**Table of mean nearest-neighbour distance and band gap for films that contain barium**

We calculated the mean nearest-neighbour distance and band gap of 11 films that contain barium with PBEsol, using SIESTA. The table collects the results.

| crystal | crystal structure | film | mean nearest-neighbour distance (Å) | band gap (eV) |
|---|---|---|---|---|
| Ba2TiO4(001) | I4/mmm | 6.7 Å | 2.1957 | 1.80 |
| Ba2MoO4(001) | I4/mmm | 13.5 Å | 2.2270 | 0.00 |
| BaMn2P2(101) | – | 7 Å, P at the surface | 2.4279 | 0.00 |
| BaSi2(11-20) | CdI2 type | 4.1 Å | 2.6723 | 0.00 |
| BaZn2As2(101) | I4/mmm | 11.7 Å | 2.6734 | 0.42 |
| RbBa2PCl2(11-20) | P-6m2 | 6.7 Å | 3.0437 | 0.56 |
| BaSe(001) | rock salt | 16.4 Å | 3.2361 | 2.13 |
| Ba2Si(111) | antifluorite | 13.9 Å | 3.3984 | 0.55 |
| BaTe(110) | rock salt | 7.4 Å | 3.4200 | 1.04 |
| BaSrLa2(11-20) | – | 8 Å, Ba at the surface | 3.6787 | 0.00 |
| Ba2Ca3(110) | – | 10 Å, Ba at the surface | 3.7563 | 0.00 |

Sorting by mean nearest-neighbour distance does not bring the band gap into any clear order. Ba2TiO4(001) and Ba2MoO4(001) have nearly the same mean nearest-neighbour distance, 2.1957 Å and 2.2270 Å, but clearly different band gaps: 1.80 eV against 0.00 eV. The mean nearest-neighbour distance ranges from 2.1957 Å for Ba2TiO4(001) up to 3.7563 Å for Ba2Ca3(110).